# Table of density and volume per atom across elemental crystals

This memo covers 13 elemental crystals. Their density and volume per atom come from SevenNet-0 calculations run in SevenNet 0.13.0 and are given in the table that follows.

| crystal | density (g/cm³) | volume per atom (Å³) |
|---|---|---|
| K (fcc) | 0.87 | 74.9 |
| Sb (R-3m) | 6.30 | 32.1 |
| Sb (P4/mmm) | 6.74 | 30.0 |
| Ge (I4/mmm) | 4.79 | 25.2 |
| Nb (Fddd) | 8.36 | 18.5 |
| Ag (bcc) | 9.89 | 18.1 |
| W (fcc) | 18.46 | 16.5 |
| Mo (fcc) | 9.85 | 16.2 |
| Pd (bcc) | 11.36 | 15.6 |
| Rh (P6_3/mmc) | 11.98 | 14.3 |
| Rh (bcc) | 12.02 | 14.2 |
| Cu (P6_3/mmc) | 8.95 | 11.8 |
| Ni (bcc) | 8.97 | 10.9 |

Of the crystals listed, K has the largest volume per atom (74.9 Å³) and Ni has the smallest volume per atom (10.9 Å³). Sorting by density and by volume per atom gives broadly opposite orders, since crystals with a higher density tend to have a smaller volume per atom. When W and Ni are compared, the tendency is reversed: W has the higher density, 18.46 g/cm³ against 8.97 g/cm³, yet its volume per atom is larger, 16.5 Å³ against 10.9 Å³. The larger volume per atom of W would by itself lower its density relative to Ni. It is outweighed by the mass of the atoms: 183.84 u on average for W, 58.69 u for Ni. That is why W ends up denser.